We calculated the volumes per atom for 15 crystals of two elements and collected the results in the table below. The method was PBE+D4, and the program was GPAW 26.7.0. The column with the mean atomic mass was taken from the formulas, not from the calculations.

```
crystal             volume per atom (Å³)  mean atomic mass (u)
HgTe (zinc blende)                  35.0                 164.1
HgSe (zinc blende)                  29.7                 139.8
SnSb (rock salt)                    28.1                 120.2
AlCl (rock salt)                    27.8                  31.2
CuI (zinc blende)                   27.0                  95.2
SbAs (R3m)                          24.9                  98.3
HgS (rock salt)                     20.8                 116.3
PtSn (NiAs type)                    20.2                 156.9
SrO (rock salt)                     17.3                  51.8
SiO2 (P6_222)                       14.2                  20.0
SnO2 (rutile)                       12.2                  50.2
GaN (wurtzite)                      11.8                  41.9
Al2O3 (P-6m2)                       10.4                  20.4
SiC (wurtzite)                      10.4                  20.0
MgB2 (P6/mmm)                        9.3                  15.3
```

The largest volume per atom in the table belonged to HgTe, with 35.0 Å³, and the smallest to MgB2, with 9.3 Å³. When we sorted the crystals by mean atomic mass, the volume per atom mostly rose along with it: where the mean atomic mass was higher, the volume per atom was usually larger too. Not all crystals followed this. Compared with AlCl, PtSn had a higher mean atomic mass, 156.9 u against 31.2 u, and still a smaller volume per atom, 20.2 Å³ against 27.8 Å³. HgS was also an exception: its mean atomic mass was higher than that of CuI (116.3 u against 95.2 u), yet its volume per atom was smaller (20.8 Å³ against 27.0 Å³). It was also useful to average by group. For the 3 crystals that contain mercury, the mean volume per atom came to 28.5 Å³, compared with 17.8 Å³ for the remaining crystals.